**Computed values of mean nearest-neighbour distance and Fermi velocity for crystals of space group Cmmm**

For each of 8 crystals of space group Cmmm, we calculated the mean nearest-neighbour distance and Fermi velocity with LAK, using VASP 6.6.1, and the results are collected in the table below.

| crystal | mean nearest-neighbour distance (Å) | mean Fermi velocity (×10⁵ m/s) |
|---|---|---|
| NbSi | 2.609 | 8.0 |
| NbW | 2.812 | 6.5 |
| TiTaSi2 | 2.586 | 4.7 |
| TiNbSi2 | 2.589 | 4.7 |
| TiNbGe2 | 2.641 | 4.4 |
| NbV | 2.687 | 4.1 |
| VAl | 2.668 | 4.0 |
| TiVSi2 | 2.528 | 3.6 |

There is no obvious tendency connecting Fermi velocity and mean nearest-neighbour distance in this table, so one cannot be used to guess the other. NbW stands out with the largest mean nearest-neighbour distance in the table (2.812 Å), while the smallest mean nearest-neighbour distance belongs to TiVSi2 (2.528 Å).